### A table of band gap and density for crystals of space group R-3c

The table below lists the band gap and density of 12 crystals of space group R-3c, all calculated with r2SCAN in VASP.

| crystal | band gap (eV) | density (g/cm³) |
|---|---|---|
| ScF3 | 7.00 | 2.6 |
| CaCO3 | 5.73 | 2.7 |
| InCl3 | 2.64 | 3.7 |
| NiBr3 | 0.00 | 5.3 |
| LaYO3 | 4.93 | 5.9 |
| Zr3C2 | 0.00 | 6.4 |
| AgPO3 | 0.00 | 6.9 |
| ScBiO3 | 2.32 | 7.6 |
| Cu2AgSn3 | 0.00 | 8.1 |
| CuAg2Sn3 | 0.00 | 8.1 |
| TaCu5 | 0.00 | 10.9 |
| Hf3N2 | 0.00 | 13.6 |

The table shows an opposing tendency: a larger band gap usually goes with a lower density. The trend does not hold for ScBiO3 and NiBr3. The band gap of ScBiO3 (2.32 eV) exceeds that of NiBr3 (0.00 eV), while the density of ScBiO3 (7.6 g/cm³) is higher than the 5.3 g/cm³ of NiBr3. On average, the density comes to 9.0 g/cm³ for the 3 crystals that contain copper and to 6.1 g/cm³ for the rest.